## Calculated maximum atomic spin moment and Fermi velocity of crystals of space group P3m1

Listed are 8 crystals of space group P3m1 together with their maximum atomic spin moment and Fermi velocity. The values were calculated in Quantum ESPRESSO 7.5 with PBEsol.

| crystal | max. spin moment of an atom (μB) | mean Fermi velocity (×10⁵ m/s) |
|---|---|---|
| MnSiSb2 | 3.474 | 4.09 |
| CoNiMo | 1.120 | 3.07 |
| Fe2NiPd | 2.729 | 2.98 |
| FeCoPd | 2.735 | 2.41 |
| FeNiAsBr | 2.326 | 2.02 |
| FeNiSbBr | 2.223 | 1.92 |
| TiAlN2 | 0.202 | 1.88 |
| FeNiPBr | 0.316 | 1.65 |

A tendency can be seen for the maximum atomic spin moment to be larger in those crystals whose Fermi velocity is higher. The tendency does not hold for CoNiMo and FeCoPd. With a Fermi velocity of 3.07 ×10⁵ m/s, CoNiMo exceeds FeCoPd (2.41 ×10⁵ m/s) in this respect, but its maximum atomic spin moment of 1.120 μB is smaller than that of FeCoPd, which is 2.735 μB. For FeNiPBr 0.316 μB, FeNiAsBr 2.326 μB, FeNiSbBr 2.223 μB, which differ only by one element moving down a group of the periodic table, the maximum atomic spin moment changes direction along the series.